Calculations with PBEsol in VASP were carried out for 11 crystals with the Heusler structure that contain antimony, and the resulting density and lattice parameter a are collected in the table.

```
crystal  density (g/cm³)   a (Å)
KLi2Sb              3.20  7.1284
CsNa2Sb             3.92  7.9887
FeNi2Sb             9.43  5.9225
Li2TlSb             6.74  6.9466
Ba2AgSb             6.05  8.2090
MnCo2Sb             9.39  5.9294
Li2CdSb             5.48  6.6992
ScNi2Sb             8.03  6.1711
MnNi2Sb             9.19  5.9690
NaAu2Sb            11.32  6.8117
KNa2Sb              3.03  7.6865
```

Of all entries, NaAu2Sb has the highest density, at 11.32 g/cm³, while KNa2Sb has the lowest density, at 3.03 g/cm³. A larger lattice parameter a mostly goes together with a lower density in this table. An exception is found for Ba2AgSb and KLi2Sb: Ba2AgSb has the larger lattice parameter a of the two (8.2090 Å against 7.1284 Å), yet its density is higher (6.05 g/cm³ against 3.20 g/cm³). A mean density of 8.88 g/cm³ is obtained for the 3 crystals that contain nickel, compared with 6.14 g/cm³ for the others.